The following table covers 10 point defects in crystals that contain hafnium. It shows their calculated outward shift of the neighbours, maximum shift of a host atom and defect formation energy, obtained with PBE+D3(BJ) in GPAW 26.7.0.

| crystal | crystal structure | defect | mean outward shift of neighbours (Å) | max. shift of a host atom (Å) | defect formation energy (eV) |
|---|---|---|---|---|---|
| ZrHf2Se6 | P-3m1 | Se vacancy (site 3 of 3), cell of 35 atoms | 0.1 | 0.05 | 3.8 |
| Hf2SeS3 | P3m1 | Hf vacancy (next to 6 S), cell of 23 atoms | 0.3 | 1.26 | 7.6 |
| Hf2TeSeS2 | P3m1 | S vacancy (site 2 of 4), cell of 35 atoms | 0.2 | 0.25 | 4.4 |
| HfReSe2S2 | P-6m2 | S-on-Se antisite, cell of 24 atoms | 0.0 | 0.04 | −0.7 |
| HfSiTe | P4/nmm | Te vacancy, cell of 23 atoms | 0.0 | 0.04 | 3.4 |
| HfTiSn2S8 | P3m1 | S vacancy (site 2 of 8), cell of 35 atoms | 0.0 | 0.71 | 1.8 |
| HfTiN2Cl2 | Pmm2 | N vacancy (site 1 of 2), cell of 23 atoms | 0.1 | 0.16 | 2.9 |
| HfSeS | P2_1/m | Se-on-S antisite, cell of 24 atoms | 0.0 | 0.03 | 0.6 |
| Hf3Se2S4 | P3m1 | Se vacancy (site 1 of 2), cell of 35 atoms | 0.1 | 0.05 | 3.7 |
| HfS2 | P6_3mc | S vacancy (site 1 of 2), cell of 23 atoms | 0.1 | 0.06 | 1.8 |

The defect formation energy is highest for the Hf vacancy in Hf2SeS3 (7.6 eV) and lowest for the S-on-Se antisite in HfReSe2S2 (−0.7 eV). Compare the columns for defect formation energy and outward shift of the neighbours. Where the defect formation energy is higher, the outward shift of the neighbours is mostly larger too. The tendency does not hold everywhere. Take the Te vacancy in HfSiTe and the S vacancy in HfS2. The defect formation energy of the Te vacancy in HfSiTe is 3.4 eV and that of the S vacancy in HfS2 is 1.8 eV, so the Te vacancy in HfSiTe has the higher defect formation energy. Even so, the outward shift of the neighbours of the Te vacancy in HfSiTe is smaller than that of the S vacancy in HfS2, 0.0 Å compared with 0.1 Å.